## A table of elastic constant C13, longitudinal speed of sound, transverse speed of sound and elastic constant C11 for crystals that contain iron

This table lists the elastic constant C13, longitudinal speed of sound, transverse speed of sound and elastic constant C11 of 9 crystals that contain iron. All values were calculated with SevenNet-0 in SevenNet 0.13.0.

| crystal | structure | C13 (GPa) | longitudinal speed of sound (km/s) | transverse speed of sound (km/s) | C11 (GPa) |
|---|---|---|---|---|---|
| FeCo2Pd | P4mm | 64 | 4.0 | 2.44 | 156 |
| Fe2RuBiO6 | R3 | 84 | 4.8 | 2.31 | 179 |
| FeHgPt2 | P4/mmm | 117 | 3.0 | 0.90 | 205 |
| NbMnFe4 | P6_3mc | 104 | 5.1 | 2.58 | 208 |
| CaZnFe4O8 | R3m | 87 | 6.7 | 3.38 | 217 |
| CrFeO3 | R3c | 106 | 6.9 | 3.62 | 239 |
| InFe2Co4Pb | R-3m | 140 | 4.7 | 1.87 | 240 |
| Ca2VFeO6 | P4/mmm | 99 | 7.7 | 4.19 | 250 |
| MnFeCo4Ni2 | P3m1 | 158 | 5.8 | 2.84 | 272 |

Now compare elastic constant C13 and elastic constant C11. Crystals with a higher elastic constant C13 mostly have a higher elastic constant C11 as well. This is a tendency, not a strict rule. The trend does not hold for every pair. Compare FeHgPt2 with Ca2VFeO6. The elastic constant C13 of FeHgPt2 is 117 GPa, that of Ca2VFeO6 is 99 GPa. But the elastic constant C11 of FeHgPt2 is lower, at 205 GPa against 250 GPa. Which crystal has the highest elastic constant C13? It is MnFeCo4Ni2, at 158 GPa. The lowest belongs to FeCo2Pd, at 64 GPa.